### Computed surface energy and mean nearest-neighbour distance of films with (001) faces

For 7 films with (001) faces, the surface energy and mean nearest-neighbour distance given below were calculated with MACE-MPA-0 using MACE.

\begin{tabular}{lrrrr}
\hline
crystal & crystal structure & film & surface energy (J/m²) & mean nearest-neighbour distance (Å) \\
\hline
Cr(001) & bcc & 12.7 Å & 3.452 & 2.46 \\
Cu4Pt(001) & Immm & 19.7 Å & 1.621 & 2.55 \\
CaSi(001) & Cmcm & 5.8 Å & 0.834 & 2.74 \\
Ag2SeO4(001) & Fddd & 15.7 Å & 0.323 & 1.87 \\
SiO2(001) & P4\_32\_12 & 7.0 Å & 1.907 & 1.59 \\
TiO2(001) & Pnma & 9.1 Å & 0.837 & 1.87 \\
Ir(001) & fcc & 13.4 Å & 2.851 & 2.68 \\
\hline
\end{tabular}

No consistent trend connects the surface energy with the mean nearest-neighbour distance in this table. Among the crystals listed, Cr(001) has the highest surface energy, at 3.452 J/m², and Ag2SeO4(001) the lowest surface energy, at 0.323 J/m².